The table below lists the Young's modulus and density of 16 crystals that contain antimony, all of which I calculated with PBEsol in the unnamed plane-wave code.

| crystal | structure | Young's modulus (GPa) | density (g/cm³) |
|---|---|---|---|
| In2AuSb3 | Imm2 | 18.37 | 6.7 |
| Ga7Sb6As | R3m | 79.54 | 5.5 |
| BiSb7 | R3m | 63.16 | 7.2 |
| Al3Ga2InSb6 | Pm | 70.94 | 4.9 |
| ZnGeSb2 | I-42d | 70.48 | 5.6 |
| Ba2AlSbO6 | P4/mmm | 260.27 | 6.8 |
| AlGaIn2Sb4 | P-4m2 | 60.30 | 5.3 |
| Ba2Ag2SbP | P-6m2 | 73.43 | 6.4 |
| Ba2AgSbO6 | I4/m | 103.70 | 6.9 |
| Mn2Sb2O7 | Fd-3m | 227.39 | 6.3 |
| In4SbAsP2 | I-42m | 69.17 | 5.3 |
| Al6SbAs4P | P3m1 | 93.65 | 3.6 |
| AlGa3SbAsP2 | Pmm2 | 106.05 | 4.5 |
| GaIn6Sb7 | R3m | 55.13 | 5.7 |
| In7Sb2As4P | R3m | 60.97 | 5.5 |
| Ga3Sb2P | Imm2 | 91.36 | 5.3 |

I find no clear connection between Young's modulus and density among these crystals.